Crystals that contain oxygen: calculated band gap, mean nearest-neighbour distance and density

We calculated the band gap, mean nearest-neighbour distance and density of 8 crystals that contain oxygen with revPBE in Quantum ESPRESSO. The results are collected in the table. Only the chemical formula is needed for the mean atomic mass, so it is not a result of the calculations.

```
crystal          band gap (eV)  mean nearest-neighbour distance (Å)  density (g/cm³)  mean atomic mass (u)
SiGeO4 (I-4)               4.7                                1.660             2.79                  27.5
SnO2 (rutile)              0.6                                2.097             6.53                  50.2
HgGeO3 (R-3c)              0.0                                2.033             9.35                  64.2
AlInO3 (R32)               2.4                                2.000             5.71                  38.0
SiO2 (P4_12_12)            5.7                                1.627             2.11                  20.0
CaO (rock salt)            3.8                                2.433             3.23                  28.0
ZrO (rock salt)            0.0                                2.310             7.22                  53.6
SiO2 (P6_222)              5.7                                1.627             2.35                  20.0
```

In general, the mean atomic mass is lower where the band gap is larger. Averaged over the 3 crystals that contain silicon, the band gap is 5.4 eV, compared with 1.4 eV for the rest. With revPBE, calculated band gaps tend to fall below the measured values.